### Table: minimum direct gap and effective electron mass of crystals of three elements

For 7 crystals of three elements, the minimum direct gap and effective electron mass were calculated with LDA (VWN) in FLEUR. The results are given below. The calculations use geometries relaxed earlier with PBE.

| crystal | structure | minimum direct gap (eV) | electron mass (mₑ) |
|---|---|---|---|
| YAlN2 | P4/mmm | 0.33 | 0.1 |
| ZrSn3S8 | R-3m | 0.55 | 0.5 |
| Al4SbAs3 | P-43m | 0.64 | 0.1 |
| BiHS | P4/nmm | 1.21 | 0.2 |
| LiCdF3 | cubic perovskite | 4.06 | 0.5 |
| Li2SnF6 | P-31m | 4.87 | 0.8 |
| BaSrF4 | R-3m | 6.23 | 0.5 |

At 6.23 eV, the minimum direct gap of BaSrF4 is the largest in the set. The minimum direct gap of YAlN2, 0.33 eV, is the smallest. In general, a larger minimum direct gap goes with a larger effective electron mass in this table. BiHS is an exception to this: its minimum direct gap is larger than that of ZrSn3S8 (1.21 eV against 0.55 eV), yet its effective electron mass is smaller (0.2 mₑ against 0.5 mₑ). Of the crystals listed, 3 contain fluorine. Their mean minimum direct gap is 5.05 eV, while the others average 0.68 eV.